Volume per atom, density and net spin moment per atom of crystals of space group I4mm, computed values

For 6 crystals of space group I4mm, the volume per atom, density and net spin moment per atom given here were obtained from r2SCAN calculations carried out with the unnamed plane-wave code.

```
crystal    volume per atom (Å³)  density (g/cm³)  net moment per atom (μB)
KNaFeF4                  14.780             3.11                      0.00
Sr3ZrRuO7                14.074             5.58                      0.18
SrMn2BiO6                11.600             7.19                      0.70
SrMnOsO4                 12.802             7.35                      0.76
Fe2CoPd2                 13.212             9.64                      1.78
Fe2CoNi2                 11.345             8.43                      1.87
```

At one end of the range stands Fe2CoPd2, whose density of 9.64 g/cm³ is the highest in the table, and at the other end KNaFeF4, with 3.11 g/cm³. There is a general tendency for the net spin moment per atom to be larger in crystals whose density is higher. This is not without exceptions. Fe2CoPd2, whose density of 9.64 g/cm³ is higher than that of Fe2CoNi2 (8.43 g/cm³), has a net spin moment per atom of 1.78 μB, which is smaller than the 1.87 μB of Fe2CoNi2.